For 11 crystals of space group P-3m1, the volume per atom and density shown below come from calculations with PBEsol, run in GPAW 26.7.0. Of all the numbers in the table, only the mean atomic mass is fixed by the formula instead of calculated.

| crystal | volume per atom (Å³) | mean atomic mass (u) | density (g/cm³) |
|---|---|---|---|
| HfTaAlC | 15.2 | 99.61 | 10.866 |
| HfTaMoC3 | 11.1 | 81.90 | 12.257 |
| HfWN2 | 10.7 | 97.59 | 15.116 |
| Zr3HfN4 | 11.7 | 63.52 | 9.051 |
| SnPb2Se3 | 27.6 | 128.34 | 7.725 |
| SrMn2As2 | 19.6 | 69.47 | 5.885 |
| SiGe5 | 22.4 | 65.21 | 4.829 |
| Ta2MoC3 | 10.7 | 82.31 | 12.784 |
| Zr7WN8 | 11.8 | 58.40 | 8.190 |
| Ba3SrBi2O9 | 16.5 | 70.77 | 7.132 |
| ZrTaWC3 | 11.2 | 82.01 | 12.178 |

Where the density is higher, the volume per atom is mostly smaller. The tendency has exceptions, among them SnPb2Se3 and SrMn2As2. Although the density of SnPb2Se3 is higher, at 7.725 g/cm³ against 5.885 g/cm³, its volume per atom is larger: 27.6 Å³ against 19.6 Å³. More space per atom would normally mean lower density, but SnPb2Se3 is denser than SrMn2As2 because its atoms are heavier on average, at 128.34 u against 69.47 u.